This table holds the lattice parameter b and density of 9 crystals of space group Pnma. The numbers come from PBE+D3(BJ) calculations run in the unnamed code.

```
crystal   b (Å)  density (g/cm³)
AsPO4    5.0614              3.7
Sb2Se3   3.9894              6.0
GaSbSe3  3.9535              5.3
In2Se3   3.9408              5.2
BiSI     4.1581              6.8
IrS2     3.5783              8.6
SbAsSe3  3.8447              5.8
BiSbSe3  4.0537              7.0
Sb2S3    3.8459              4.8
```

- The density spans from 3.7 g/cm³ for AsPO4 to 8.6 g/cm³ for IrS2.
- We find no clear link between density and lattice parameter b in this data.
- The mean density is 6.7 g/cm³ for the 3 crystals that contain sulfur. It is 5.5 g/cm³ for the remaining crystals.